Point defects in crystals that contain molybdenum, maximum shift of a host atom and defect formation energy

For 16 point defects in crystals that contain molybdenum I calculated the maximum shift of a host atom and defect formation energy with PBEsol, running the calculations in the unnamed code. The table lists the results.

| crystal | crystal structure | defect | max. shift of a host atom (Å) | defect formation energy (eV) |
|---|---|---|---|---|
| LiGaMo2O8 | P-1 | O vacancy (site 4 of 8), cell of 23 atoms | 0.66 | 4.4 |
| Ta2WMoP4 | Amm2 | C interstitial, cell of 25 atoms | 0.16 | 3.5 |
| ZrMo2 | I4_1/amd | Mo vacancy, −0.8% biaxial strain in the (001) plane, cell of 23 atoms | 0.11 | 3.3 |
| HfMoAs2 | Imm2 | Mo-on-As antisite (next to 2 Hf and 4 Mo), cell of 36 atoms | 0.21 | 3.1 |
| W2MoSi6 | C2/m | Si vacancy (next to 5 Si and 5 W), cell of 26 atoms | 0.11 | 3.1 |
| MoSiGe | I4mm | Ge vacancy, cell of 26 atoms | 0.18 | 2.8 |
| ReMoTe2S2 | Imm2 | Te vacancy (next to 1 Mo and 2 Re), cell of 23 atoms | 0.08 | 2.4 |
| TiNb2MoSi8 | C222 | Si vacancy (next to 1 Mo, 2 Nb, 9 Si and 2 Ti), cell of 23 atoms | 0.11 | 2.0 |
| GaMo4Se4S4 | Cm | Ga interstitial, cell of 27 atoms | 0.33 | 1.9 |
| Fe2MoB4 | Immm | B vacancy (9-fold site), cell of 34 atoms | 0.09 | 1.5 |
| ZrTi3Mo4Si8 | C2 | C interstitial, cell of 33 atoms | 0.22 | 1.0 |
| HfTiMo2Si4 | C2/m | Mo-on-Ti antisite, cell of 32 atoms | 0.09 | 0.9 |
| RuMo | WC type | Mo-on-Ru antisite, +1.2% biaxial strain in the (0001) plane, cell of 36 atoms | 0.02 | 0.9 |
| Al8NiCuMo2 | P4/mmm | Ni-on-Mo antisite (next to 8 Al and 2 Cu), cell of 24 atoms | 0.06 | 0.7 |
| Ta3WMo2 | Amm2 | Ta-on-Mo antisite (14-fold site), cell of 36 atoms | 0.03 | 0.0 |
| CoRuMo2 | P4/mmm | Ru-on-Mo antisite, cell of 32 atoms | 0.05 | 0.0 |

- On the whole, a larger maximum shift of a host atom goes with a higher defect formation energy in this table.
- Against this tendency, the defect formation energy of the Ga interstitial in GaMo4Se4S4 (1.9 eV) is lower than that of the Mo vacancy in ZrMo2 (3.3 eV), although the Ga interstitial in GaMo4Se4S4 has a larger maximum shift of a host atom (0.33 Å against 0.11 Å).
- The C interstitial in ZrTi3Mo4Si8 and the Si vacancy in W2MoSi6 also go against the tendency. The C interstitial in ZrTi3Mo4Si8 has the larger maximum shift of a host atom (0.22 Å against 0.11 Å), yet its defect formation energy of 1.0 eV is lower than that of the Si vacancy in W2MoSi6, which is 3.1 eV.